The table lists maximum atomic spin moment and maximum gap near the Fermi level for 6 point defects in crystals that contain aluminium, all computed with HSE06 in the unnamed plane-wave code. All structures had been relaxed with PBEsol before these runs.

```
crystal,crystal structure,defect,max. spin moment of an atom (μB),max. gap near the Fermi level (eV)
ScAl2N3,P6_3mc,"Si-doped, cell of 36 atoms",0.126,4.2
AlGaO3,R32,"Ce-doped, cell of 40 atoms",0.890,3.3
AlN,zinc blende,"C-doped, cell of 54 atoms",0.382,3.3
ScAl2GaN4,Pm,"Mg-doped, +3% biaxial strain in the (010) plane, cell of 32 atoms",0.335,3.0
MnZnAl4Te8,C2,"Li interstitial, cell of 29 atoms",4.330,1.4
GaAlAs2,R3m,"Ni-doped, cell of 28 atoms",1.365,0.7
```

The maximum gap near the Fermi level and the maximum atomic spin moment tend to move in opposite directions: larger maximum gap near the Fermi level, smaller maximum atomic spin moment. An exception: Ce-doped AlGaO3 has a larger maximum gap near the Fermi level than Mg-doped ScAl2GaN4 (3.3 eV, 3.0 eV), and still its maximum atomic spin moment is larger (0.890 μB, 0.335 μB). Split the table: the 3 crystals that contain nitrogen average 0.281 μB in maximum atomic spin moment, the others 2.195 μB. The Li interstitial in MnZnAl4Te8 tops the table in maximum atomic spin moment with 4.330 μB, while Si-doped ScAl2N3 sits at the bottom with 0.126 μB.